# Films that contain tellurium: surface energy and mean nearest-neighbour distance

We calculate the surface energy and mean nearest-neighbour distance of 12 films that contain tellurium with PET-OMAD-S, using UPET, and collect the results below.

\begin{tabular}{lrrrr}
\hline
crystal & crystal structure & film & surface energy (J/m²) & mean nearest-neighbour distance (Å) \\
\hline
TiAsTe(100) & Immm & 3.5 Å & 0.854 & 2.53 \\
Ga2Te3(010) & Cc & 14.2 Å & 0.359 & 2.58 \\
Hg2TeSe(11-20) & P3m1 & 8.8 Å & 0.114 & 2.65 \\
Sc2GeTe3Se(010) & Imm2 & 8.7 Å & 0.357 & 2.70 \\
PdTe(11-20) & NiAs type & 10.4 Å & 0.639 & 2.70 \\
Nb3Te4(0001) & P6\_3/m & 3.6 Å & 0.631 & 2.71 \\
LiInTe2(110) & I-42d & 9.2 Å & 0.317 & 2.72 \\
AlAgTe2(11-20) & R-3m & 6.1 Å & 0.581 & 2.75 \\
Pb5TeSe2S2(100) & I4mm & 6.5 Å & 0.498 & 2.75 \\
CdTe(110) & zinc blende & 13.9 Å & 0.257 & 2.78 \\
MgTe(110) & rock salt & 16.7 Å & 0.548 & 2.85 \\
Pb4Te2SeS(010) & C2/m & 11.0 Å & 0.467 & 2.94 \\
\hline
\end{tabular}

TiAsTe(100) tops the table in surface energy with 0.854 J/m². Hg2TeSe(11-20) sits at the bottom with 0.114 J/m². The table shows no clear relation between the surface energy and the mean nearest-neighbour distance.